For 8 crystals that contain gallium, the degree of spin polarisation near the Fermi level, volume per atom and density were calculated with PBE+D3(BJ) using VASP. The values are given below.

```
crystal,structure,degree of spin polarisation (%),volume per atom (Å³),density (g/cm³)
GaCuS2,P-6m2,18,20.08,4.08
MnAlGaSe4,R3m,19,23.19,4.78
MnGa2S4,R3m,0,19.88,3.85
VGaTe4,P-6m2,28,24.93,7.01
VGaSe2S2,P2/m,24,19.20,4.94
VGaSe2S2,Pm,17,19.46,4.87
VGaAs2I2,Cm,29,25.55,5.68
VGaSe2O2,P-6m2,46,14.96,5.75
```

A higher density mostly goes together with a higher degree of spin polarisation near the Fermi level in this table. Exceptions exist, such as VGaTe4 compared with VGaAs2I2. The density of VGaTe4 (7.01 g/cm³) is higher than that of VGaAs2I2 (5.68 g/cm³), but its degree of spin polarisation near the Fermi level (28 %) is lower than 29 %. Averaged over the 5 crystals that contain vanadium, the degree of spin polarisation near the Fermi level comes to 29 %, while the other crystals give a mean of 12 %.